Using PBEsol in VASP, we calculated the Fermi velocity and mean nearest-neighbour distance of 8 crystals that contain arsenic, and the results are listed below. The mean atomic mass is not a calculated result. It follows directly from the formula.

| crystal | mean Fermi velocity (×10⁵ m/s) | mean nearest-neighbour distance (Å) | mean atomic mass (u) |
|---|---|---|---|
| Mn2AsN (P-6m2) | 2.3 | 2.11 | 49.7 |
| LiRh2As (Heusler) | 2.9 | 2.53 | 71.9 |
| InBSbAs (P3m1) | 7.5 | 2.29 | 80.6 |
| Zn2AsI (R-3m) | 6.7 | 2.68 | 83.1 |
| InAs (C2/m) | 10.6 | 2.98 | 94.9 |
| In2SbAs (C222) | 9.9 | 2.87 | 106.6 |
| InAuAs2 (P4/mmm) | 8.7 | 2.70 | 115.4 |
| TaAs (P6_3/mmc) | 4.9 | 2.53 | 127.9 |

In most cases, the crystals with a higher Fermi velocity also show a larger mean nearest-neighbour distance. Exceptions exist. Take InBSbAs: its Fermi velocity, 7.5 ×10⁵ m/s, is higher than that of LiRh2As, 2.9 ×10⁵ m/s. Yet its mean nearest-neighbour distance, 2.29 Å, is smaller than that of LiRh2As, 2.53 Å. Of the crystals listed, 4 contain indium. Their mean Fermi velocity is 9.2 ×10⁵ m/s, while the others have a mean of 4.2 ×10⁵ m/s.